Here are 11 crystals that contain indium. For each one the table gives the formation energy and volume per atom. These are calculated values, from MACE-MPA-0 runs in MACE.

```
crystal      structure  formation energy (eV/atom)  volume per atom (Å³)
YGaIn2N4          Pmm2                       −0.26                 12.79
Al2GaInSe6          R3                       −0.59                 22.87
Mn2InAu         P4/mmm                        0.08                 17.10
KInSe2           I-42d                       −0.90                 34.29
AlInAsN           P3m1                       −0.32                 19.17
GaInO3              Cm                       −1.78                 12.45
In3Cu             Immm                        0.06                 23.18
Al3In3P4N2        P3m1                       −0.31                 19.79
InNi2Au          F-43m                        0.03                 15.11
Li7InO4           C2/m                       −1.48                 13.05
In5Au3Sn3Sb       Amm2                       −0.12                 27.11
```

These crystals show no clear relation between formation energy and volume per atom. Take the averages. The 3 crystals that contain gold come to 0.00 eV/atom in formation energy, and the rest to −0.70 eV/atom. Mn2InAu has the highest formation energy in the table, at 0.08 eV/atom. GaInO3 has the lowest formation energy, at −1.78 eV/atom.